Below are 10 films with (110) faces. For each one, the table gives ionisation energy, electron affinity and minimum direct gap. The values come from revPBE calculations in Quantum ESPRESSO. The structures used here come from an earlier relaxation with PBEsol.

| crystal | crystal structure | film | ionisation energy (eV) | electron affinity (eV) | minimum direct gap (eV) |
|---|---|---|---|---|---|
| YVO4(110) | I4_1/amd | 10.1 Å | 7.417 | 4.6 | 2.8 |
| LaTaO4(110) | C2/m | 7.7 Å | 6.022 | 1.7 | 4.4 |
| BP(110) | zinc blende | 8.0 Å | 5.605 | 5.0 | 1.2 |
| AlN(110) | – | 11 Å, Al at the surface | 5.443 | 2.8 | 2.8 |
| ZnCdTeS(110) | – | 9 Å, S at the surface | 5.401 | 4.2 | 1.2 |
| ZnCdTeSe(110) | – | 9 Å, Se at the surface | 5.351 | 4.0 | 1.4 |
| ZnCdTe2(110) | – | 9 Å, Te at the surface | 5.141 | 3.4 | 1.7 |
| CdTe(110) | zinc blende | 13.9 Å | 5.124 | 3.8 | 1.4 |
| SiGe(110) | zinc blende | 9.8 Å, H-capped | 4.474 | 3.3 | 1.1 |
| Al5In2N7(110) | – | 11 Å, In at the surface | 4.362 | 3.9 | 0.5 |

Crystals with a larger minimum direct gap mostly have a higher ionisation energy as well. ZnCdTe2(110) and BP(110) are one exception. The minimum direct gap of ZnCdTe2(110) is larger (1.7 eV against 1.2 eV). But its ionisation energy is lower (5.141 eV against 5.605 eV).